We look at 12 point defects in crystals that contain aluminium. The table gives their defect formation energy, maximum shift of a host atom and outward shift of the neighbours. The values were calculated in MACE 0.3.16 with MACE-MPA-0.

| crystal | crystal structure | defect | defect formation energy (eV) | max. shift of a host atom (Å) | mean outward shift of neighbours (Å) |
|---|---|---|---|---|---|
| NbAlCo2 | P4/mmm | Co-on-Nb antisite, cell of 32 atoms | 0.61 | 0.19 | −0.076 |
| Al2Cu | Cmcm | Cu vacancy, cell of 35 atoms | 0.43 | 0.06 | −0.015 |
| AlGa2As3 | Imm2 | Ga-on-Al antisite, cell of 30 atoms | 0.28 | 0.01 | 0.013 |
| LiAlO2 | P4_12_12 | Al vacancy, cell of 31 atoms | 12.96 | 0.29 | 0.194 |
| Al4Sb3As | Cm | Sb-on-As antisite, cell of 32 atoms | 0.51 | 0.16 | 0.152 |
| AlGa5N6 | Cm | Ga vacancy (site 2 of 5), cell of 35 atoms | 6.07 | 0.23 | 0.176 |
| Al2AsP | Cm | P-on-As antisite, −3.6% biaxial strain in the (11-20) plane, cell of 36 atoms | −0.49 | 0.07 | −0.069 |
| Al5CuWMo | P4/mmm | Mo-on-Cu antisite, cell of 32 atoms | 0.55 | 0.06 | 0.034 |
| GaAlN2 | Pmc2_1 | Ga vacancy, cell of 31 atoms | 6.89 | 0.27 | 0.224 |
| AlBiO3 | R3c | O vacancy, cell of 39 atoms | 5.06 | 0.52 | 0.181 |
| Al3Ga3Bi2As4 | Cm | Ga-on-As antisite (site 2 of 2), cell of 48 atoms | 1.15 | 0.11 | −0.029 |
| Hf4AlGaN2 | P-6m2 | Al vacancy, cell of 31 atoms | 2.26 | 0.05 | −0.007 |

The maximum shift of a host atom and the defect formation energy mostly rise together. A crystal with a larger maximum shift of a host atom usually has a higher defect formation energy. The Sb-on-As antisite in Al4Sb3As has a larger maximum shift of a host atom than the Al vacancy in Hf4AlGaN2 (0.16 Å against 0.05 Å). Yet its defect formation energy is lower: 0.51 eV against 2.26 eV. Of all the crystals, the O vacancy in AlBiO3 has the largest maximum shift of a host atom. It is 0.52 Å. At the other end stands the Ga-on-Al antisite in AlGa2As3, with 0.01 Å.

The defect energies are for neutral defects. Atoms that are added or removed are exchanged with the pure elements.